# Films with (100) faces that contain antimony: mean nearest-neighbour distance, density of states near the Fermi level and work function

The mean nearest-neighbour distance, density of states near the Fermi level and work function of 9 films with (100) faces that contain antimony were calculated with PBE in CP2K and are listed below.

| crystal | crystal structure | film | mean nearest-neighbour distance (Å) | DOS within 0.2 eV of the Fermi level (states/eV per atom) | work function (eV) |
|---|---|---|---|---|---|
| Ni2Sb3P(100) | – | 10 Å, P at the surface | 2.403 | 0.374 | 4.87 |
| CoSbS(100) | Pmn2_1 | 9.1 Å | 2.277 | 0.758 | 4.68 |
| Ni2Sb3As(100) | – | 10 Å, As at the surface | 2.447 | 0.347 | 4.55 |
| NiSb2(100) | – | 10 Å, Sb at the surface | 2.521 | 0.379 | 4.38 |
| In5Bi3Sb2(100) | – | 12 Å, Sb at the surface | 3.064 | 0.502 | 4.16 |
| TiGeSb(100) | – | 7 Å, Sb at the surface | 2.704 | 0.769 | 4.07 |
| Ti2Ge2BiSb(100) | – | 7 Å, Bi at the surface | 2.720 | 0.819 | 4.00 |
| Ni2PbSb3(100) | – | 10 Å, Pb at the surface | 2.532 | 0.633 | 3.94 |
| LuTi2Ge2Sb(100) | – | 7 Å, Lu at the surface | 2.683 | 0.796 | 3.29 |

Ti2Ge2BiSb(100) has the highest density of states near the Fermi level in the table, 0.819 states/eV per atom, and Ni2Sb3As(100) the lowest, 0.347 states/eV per atom. Crystals with a larger work function mostly have a lower density of states near the Fermi level. An exception: the work function of CoSbS(100) is larger than that of NiSb2(100) (4.68 eV against 4.38 eV), but its density of states near the Fermi level is higher (0.758 states/eV per atom against 0.379 states/eV per atom). A further counterexample is TiGeSb(100) compared with Ni2PbSb3(100). Its work function is larger (4.07 eV against 3.94 eV), and its density of states near the Fermi level is nevertheless higher (0.769 states/eV per atom against 0.633 states/eV per atom). Average density of states near the Fermi level of the 3 crystals that contain germanium: 0.795 states/eV per atom. Of the others: 0.499 states/eV per atom.